The table holds calculated c-axis product of resistivity and mean free path, c-axis Drude plasma energy, Poisson's ratio and density of 9 crystals that contain aluminium. Method: r2SCAN. Program: unnamed code.

| crystal | structure | c-axis product of resistivity and mean free path (×10⁻¹⁶ Ω m²) | c-axis Drude plasma energy (eV) | Poisson's ratio | density (g/cm³) |
|---|---|---|---|---|---|
| TiAl | P4/mmm | 10.707 | 4.58 | 0.2328 | 3.870 |
| Ti2AlCu | P4/mmm | 21.904 | 3.07 | 0.2945 | 5.172 |
| TiAlRu | I4mm | 39.002 | 2.21 | 0.2733 | 6.631 |
| AlNiCu | P3m1 | 8.092 | 7.02 | 0.3262 | 6.871 |
| AlCuAg | P3m1 | 9.198 | 8.23 | 0.3519 | 7.439 |
| ZrTaAl2 | P4/mmm | 12.872 | 5.28 | 0.2786 | 7.623 |
| AlCo2Mo | P4/mmm | 14.179 | 4.44 | 0.2384 | 8.373 |
| AlGaAu | R-3m | 10.087 | 8.00 | 0.3613 | 8.863 |
| AlCuIr | P3m1 | 12.976 | 5.07 | 0.3125 | 11.584 |

Sorted by Poisson's ratio, the crystals show a mostly rising c-axis Drude plasma energy. A crystal with a higher Poisson's ratio usually has a higher c-axis Drude plasma energy. Ti2AlCu and TiAl break the trend. The Poisson's ratio is higher for Ti2AlCu (0.2945) than for TiAl (0.2328). The c-axis Drude plasma energy is lower for Ti2AlCu (3.07 eV) than for TiAl (4.58 eV).